Listed here are 10 crystals that contain bismuth together with their formation energy and band gap. All values were obtained from HSE06 calculations carried out in VASP.

```
crystal       structure  formation energy (eV/atom)  band gap (eV)
Pb2Bi2O7          Fd-3m                       −0.96          3.056
Lu2VBiO8            I-4                       −2.54          3.513
Sr2ZnBiP         P2_1/m                       −0.93          0.804
Sn2Bi2O7          Fd-3m                       −1.47          3.864
BiVO4          I4_1/amd                       −2.02          3.858
In4GeBi2Te        I-42m                       −0.13          0.000
BiSb2As5Te6          Pm                        0.00          0.000
BaCa2PbBiSbS       I4mm                       −1.11          0.784
GaAg2BiS4         I-42m                       −0.37          1.295
In2CuBiSe2        I-4m2                       −0.35          0.000
```

Crystals with a larger band gap generally have a lower formation energy. Compared with Lu2VBiO8, Sn2Bi2O7 has a larger band gap (3.864 eV versus 3.513 eV) but a higher formation energy (−1.47 eV/atom versus −2.54 eV/atom), contrary to the general pattern.

The comparison of GaAg2BiS4 with BaCa2PbBiSbS also runs against the tendency. With a band gap of 1.295 eV, compared with 0.784 eV for BaCa2PbBiSbS, GaAg2BiS4 has the larger band gap of the two, but its formation energy is higher: −0.37 eV/atom against −1.11 eV/atom. A mean formation energy of −1.75 eV/atom is found for the 4 crystals that contain oxygen, against −0.48 eV/atom for all others in the table.